Calculation setup: r2SCAN+rVV10, code unnamed. The table gives density, density of states near the Fermi level, degree of spin polarisation near the Fermi level and volume per atom for 13 crystals of three elements.

| crystal | density (g/cm³) | DOS within 0.2 eV of the Fermi level (states/eV per atom) | degree of spin polarisation (%) | volume per atom (Å³) |
|---|---|---|---|---|
| Hf3VN4 (Pmmm) | 12.018 | 0.23 | 14.9 | 11.1 |
| MnRh2Sn (Heusler) | 10.420 | 0.29 | 58.9 | 15.1 |
| SrCuO2 (Cmcm) | 5.717 | 0.37 | 64.6 | 13.3 |
| MnNi4Ge3 (Im-3m) | 8.717 | 0.39 | 1.6 | 12.1 |
| MnNi2Sn (Heusler) | 8.965 | 0.52 | 25.1 | 13.5 |
| FeCo3Ge (Cmcm) | 8.938 | 0.53 | 38.2 | 11.3 |
| MnCo5Pd2 (I4/mmm) | 9.482 | 0.53 | 50.2 | 12.3 |
| In2FeF4 (I4/mmm) | 5.252 | 0.55 | 93.5 | 16.3 |
| TiAl2Ir (I4/mmm) | 8.457 | 0.60 | 78.2 | 14.4 |
| Fe2CoNi (Imm2) | 8.492 | 0.72 | 63.5 | 11.2 |
| AlFe2Mo (Heusler) | 7.991 | 0.78 | 90.6 | 12.2 |
| TmInAu2 (Heusler) | 13.734 | 2.29 | 81.3 | 20.5 |
| TmInAg2 (Heusler) | 10.085 | 2.31 | 83.7 | 20.6 |

Density of states near the Fermi level tends to follow degree of spin polarisation near the Fermi level: the entries with a higher degree of spin polarisation near the Fermi level mostly show a higher density of states near the Fermi level. SrCuO2 goes against this: its degree of spin polarisation near the Fermi level is higher than that of FeCo3Ge (64.6 % against 38.2 %), yet its density of states near the Fermi level is lower (0.37 states/eV per atom against 0.53 states/eV per atom).

A further exception is MnRh2Sn against MnNi2Sn. MnRh2Sn has 58.9 % for degree of spin polarisation near the Fermi level and MnNi2Sn has 25.1 %, so MnRh2Sn has the higher degree of spin polarisation near the Fermi level, while the density of states near the Fermi level of MnRh2Sn (0.29 states/eV per atom) is lower than that of MnNi2Sn (0.52 states/eV per atom). Degree of spin polarisation near the Fermi level ranges from 1.6 % for MnNi4Ge3 to 93.5 % for In2FeF4.